# Summary of density of states near the Fermi level and work function for films that contain hafnium

Using CP2K with PBEsol, we calculated the density of states near the Fermi level and work function of 12 films that contain hafnium. The table summarizes the values. Before these calculations, the structures were relaxed with r2SCAN.

\begin{tabular}{lrrrr}
\hline
crystal & crystal structure & film & DOS within 0.2 eV of the Fermi level (states/eV per atom) & work function (eV) \\
\hline
Zr2HfN3(010) & Immm & 6.8 Å & 0.3 & 2.36 \\
HfTiN2(110) & P4/mmm & 8.8 Å & 0.5 & 2.38 \\
Zr2HfTi3N6(100) & C2/m & 14.0 Å & 0.4 & 2.79 \\
ZrHf2TiN4(010) & C2/m & 7.9 Å & 0.5 & 3.37 \\
Hf2NbVN4(010) & Cm & 4.7 Å & 0.6 & 3.65 \\
HfTiC(010) & Cmmm & 3.8 Å & 1.1 & 3.82 \\
HfTaC2(11-20) & R-3m & 4.8 Å & 0.5 & 3.99 \\
HfNi2Sb(10-10) & P6\_3/mmc & 7.2 Å & 0.6 & 4.05 \\
Hf2TaSi2(100) & P4/mbm & 16.9 Å & 0.6 & 4.12 \\
HfTa2NbC4(010) & C2/m & 4.8 Å & 0.5 & 4.16 \\
HfRu(110) & CsCl type & 4.5 Å & 0.7 & 4.30 \\
HfRh3(111) & Cu3Au type & 11.2 Å & 1.0 & 4.74 \\
\hline
\end{tabular}

The work function ranges from 2.36 eV for Zr2HfN3(010) to 4.74 eV for HfRh3(111). The work function and the density of states near the Fermi level mostly move in the same direction. A crystal with a larger work function usually also has a higher density of states near the Fermi level. One exception: HfTa2NbC4(010) has a larger work function than HfTiC(010) (4.16 eV against 3.82 eV), while the density of states near the Fermi level of HfTa2NbC4(010) is lower (0.5 states/eV per atom against 1.1 states/eV per atom). In the comparison of HfTaC2(11-20) with Hf2NbVN4(010), the tendency is broken as well. The work function is 3.99 eV for HfTaC2(11-20) and 3.65 eV for Hf2NbVN4(010), so HfTaC2(11-20) has the larger work function. The density of states near the Fermi level of HfTaC2(11-20) is still lower, with 0.5 states/eV per atom against 0.6 states/eV per atom. Averaged over the 5 crystals that contain nitrogen, the work function is 2.91 eV, compared with 4.17 eV for the rest.